### The elastic constant C11, Debye temperature, elastic constant C12 and elastic constant C33 of crystals of space group P-6m2 from calculation

For 10 crystals of space group P-6m2, the elastic constant C11, Debye temperature, elastic constant C12 and elastic constant C33 were computed with UPET using PET-OMat-S. The values are collected in the table below.

| crystal | C11 (GPa) | elastic Debye temperature (K) | C12 (GPa) | C33 (GPa) |
|---|---|---|---|---|
| Al2NiAgSn2 | 99.0 | 151.9 | 86.45 | 74.6 |
| RbGa6Au4 | 92.4 | 187.4 | 47.32 | 75.8 |
| LaInGe | 85.8 | 204.0 | 60.96 | 77.8 |
| Cu2SnSb | 101.7 | 224.7 | 63.83 | 113.8 |
| Y2NiSi3 | 162.0 | 382.4 | 98.42 | 123.1 |
| Ti4P2IBr | 153.3 | 414.0 | 52.78 | 161.7 |
| InNi2Cu | 175.1 | 306.8 | 99.34 | 216.6 |
| DyFeCo4 | 201.9 | 353.4 | 87.59 | 249.3 |
| Ni3Ge2 | 237.2 | 351.7 | 151.03 | 275.0 |
| Fe3Ge2 | 225.5 | 398.0 | 119.47 | 284.1 |

- Of the crystals listed, Ni3Ge2 has the highest elastic constant C12, at 151.03 GPa, and RbGa6Au4 the lowest, at 47.32 GPa.
- Where the elastic constant C12 is higher, the elastic constant C11 is usually higher too.
- A comparison of Al2NiAgSn2 with Ti4P2IBr runs the other way. With 86.45 GPa against 52.78 GPa, the elastic constant C12 of Al2NiAgSn2 is higher, while its elastic constant C11, 99.0 GPa against 153.3 GPa, is lower.
- Averaged over the 4 crystals that contain nickel, the elastic constant C12 is 108.81 GPa, whereas the others average 71.99 GPa.
- A close match in elastic constant C12 does not guarantee a similar elastic constant C11. For Al2NiAgSn2 and DyFeCo4, the elastic constant C12 is 86.45 GPa and 87.59 GPa, whereas the elastic constant C11 is 99.0 GPa and 201.9 GPa.